The table lists the ionisation energy, electron affinity and band gap of 6 sheets that contain sulfur, calculated with PBEsol+D3(BJ) in GPAW. Prior relaxation of the structures used r2SCAN+D3(BJ).

```
crystal             form  ionisation energy (eV)  electron affinity (eV)  band gap (eV)
Cu2SO4          3 layers                    5.17                   3.620          1.552
GaIn5Se4S2  single layer                    6.00                   4.500          1.497
SnS2            5 layers                    6.70                   5.259          1.438
In2SeS          2 layers                    5.86                   4.674          1.185
Sn3Se2S4        2 layers                    6.17                   5.278          0.894
Sn2Se3S         2 layers                    6.00                   5.270          0.728
```

Cu2SO4 has the largest band gap in the table at 1.552 eV, while Sn2Se3S has the smallest at 0.728 eV. In most cases, the electron affinity is smaller where the band gap is larger.

The trend does not hold for SnS2 and In2SeS. Although the band gap of SnS2 is larger (1.438 eV versus 1.185 eV), its electron affinity, 5.259 eV, is larger than that of In2SeS, 4.674 eV. The mean band gap is 1.020 eV among the 3 crystals that contain tin and 1.411 eV among the others.